I ran PBE calculations in GPAW for 10 crystals of space group P3m1, and the table gives their maximum atomic spin moment and Fermi velocity. For the structures, I used the result of a relaxation with PBEsol done before these runs.

<table>
<tr><th>crystal</th><th>max. spin moment of an atom (μB)</th><th>mean Fermi velocity (×10⁵ m/s)</th></tr>
<tr><td>Ni2PCl</td><td>0.51</td><td>1.394</td></tr>
<tr><td>AlCoIr2</td><td>1.08</td><td>2.709</td></tr>
<tr><td>CoRh</td><td>1.69</td><td>3.014</td></tr>
<tr><td>CoPdPt</td><td>1.98</td><td>3.880</td></tr>
<tr><td>Fe2NCl</td><td>2.71</td><td>2.304</td></tr>
<tr><td>CrCuTeSe</td><td>2.84</td><td>3.279</td></tr>
<tr><td>CrCdTeS</td><td>2.99</td><td>3.461</td></tr>
<tr><td>Mn2PCl</td><td>3.59</td><td>1.501</td></tr>
<tr><td>Mn2PBr</td><td>3.76</td><td>2.180</td></tr>
<tr><td>Mn2PI</td><td>3.82</td><td>2.301</td></tr>
</table>

There is no clear trend linking the Fermi velocity to the maximum atomic spin moment in these results. Along Mn2PCl 3.59 μB, Mn2PBr 3.76 μB, Mn2PI 3.82 μB, where one element moves down its group, the maximum atomic spin moment rises step by step.